We calculated the minimum direct gaps of 11 crystals that contain tin with PBEsol, using VASP, and collected the results in the table. The crystal structures were relaxed beforehand with another method, PBE. Unlike the other columns, the mean atomic mass comes from the chemical formula, not from the calculations.

| crystal | minimum direct gap (eV) | mean atomic mass (u) |
|---|---|---|
| SnSiO4 (Cmmm) | 1.789 | 35 |
| Si10GeSn (Cm) | 0.381 | 39 |
| HfSi2SnO8 (Cmmm) | 2.479 | 40 |
| Si3Sn (P3) | 0.348 | 51 |
| Cd2SnO4 (Imma) | 0.173 | 58 |
| ZnCd2SnO4 (Pmm2) | 1.430 | 59 |
| BaSnO3 (R32) | 1.283 | 61 |
| Rb2SnO2 (P2_12_12_1) | 2.172 | 64 |
| SnPbCl4 (R-3m) | 3.042 | 78 |
| SnPbO2 (R3m) | 1.286 | 89 |
| MgSnPb4Te6 (P-3m1) | 0.583 | 145 |

Among these crystals, Cd2SnO4 has the smallest minimum direct gap (0.173 eV) and SnPbCl4 the largest (3.042 eV). Compare the mean atomic mass and minimum direct gap columns: no clear pattern links them. With 58 u and 59 u, Cd2SnO4 and ZnCd2SnO4 are close in mean atomic mass, yet their minimum direct gap is quite different, 0.173 eV and 1.430 eV.

Some of these crystals exist only on paper, and calculations like these do not show which of them can be made.